The band gap, net spin moment per atom, density and mean nearest-neighbour distance of 8 crystals that contain sodium were calculated with PBE in the unnamed plane-wave code, and the results are collected in the following table.

```
crystal,structure,band gap (eV),net moment per atom (μB),density (g/cm³),mean nearest-neighbour distance (Å)
NaGdInHg,P4/nmm,0.00,1.788,7.875,3.217
Ba2NaOsO6,Fm-3m,0.00,0.060,6.643,2.147
Ba3NaRu2O9,P6_3/mmc,0.00,0.333,5.835,2.146
NaMnAsO4,Pnma,0.75,0.714,3.896,1.866
Na2FeO4,Cmcm,0.63,0.286,2.768,1.859
NaVH3O,P-1,0.00,0.167,2.337,1.855
NaLi5MnCl8,Immm,2.32,0.333,2.242,2.579
Na4Li2MnCl8,I4/mmm,2.47,0.333,2.176,2.669
```

No crystal in the table exceeds the density of NaGdInHg (7.875 g/cm³), and none falls below that of Na4Li2MnCl8 (2.176 g/cm³). A higher density is, for most entries, accompanied by a smaller band gap. The trend does not hold for NaMnAsO4 and NaVH3O. Although the density of NaMnAsO4, 3.896 g/cm³, is higher than that of NaVH3O, 2.337 g/cm³, the band gap of NaMnAsO4 (0.75 eV) is larger than that of NaVH3O (0.00 eV). Among the entries, 3 crystals contain manganese. Their mean density is 2.771 g/cm³, against 5.092 g/cm³ for the rest of the table.